**Lithium-doped crystals and their calculated change in volume per atom and distance to the site's neighbours**

The change in volume per atom and distance to the site's neighbours of the 14 lithium-doped crystals in the following table are calculated values, obtained with PBEsol as implemented in the unnamed code.

| crystal | crystal structure | defect | change in volume (%) | mean distance to neighbours (Å) |
|---|---|---|---|---|
| GeO2 | rutile | Li-doped, cell of 24 atoms | 1.3 | 1.973 |
| Mg2Zn3CdO6 | Cm | Li-doped, cell of 36 atoms | -1.0 | 1.973 |
| GeNi2O4 | spinel | Li-doped, cell of 28 atoms | -1.5 | 2.053 |
| PbTiO3 | P4mm | Li-doped, cell of 30 atoms | -0.3 | 2.112 |
| NbN | WC type | Li-doped, cell of 36 atoms | -0.8 | 2.278 |
| Cu2ZnSnSe4 | I-4 | Li-doped, cell of 32 atoms | 0.7 | 2.468 |
| InCuSe2 | I-42d | Li-doped, cell of 40 atoms | -1.4 | 2.501 |
| GaSb | zinc blende | Li-doped, cell of 32 atoms | -1.1 | 2.587 |
| SnS2 | Fd-3m | Li-doped, cell of 24 atoms | -1.7 | 2.620 |
| ZnCu2GeTe4 | I-4 | Li-doped, cell of 40 atoms | -0.5 | 2.630 |
| InSb | zinc blende | Li-doped, cell of 32 atoms | -2.0 | 2.649 |
| Mg2Ge | antifluorite | Li-doped, cell of 48 atoms | -0.2 | 2.768 |
| Ag | P6_3/mmc | Li-doped, cell of 36 atoms | -0.4 | 2.848 |
| Mg3Sc | Cu3Au type | Li-doped, cell of 32 atoms | -0.3 | 3.156 |

Of all the crystals in the table, Li-doped GeO2 shows the largest change in volume per atom (1.3 %) and Li-doped InSb the smallest (-2.0 %). The values give no clear sign that the change in volume per atom depends on the distance to the site's neighbours here.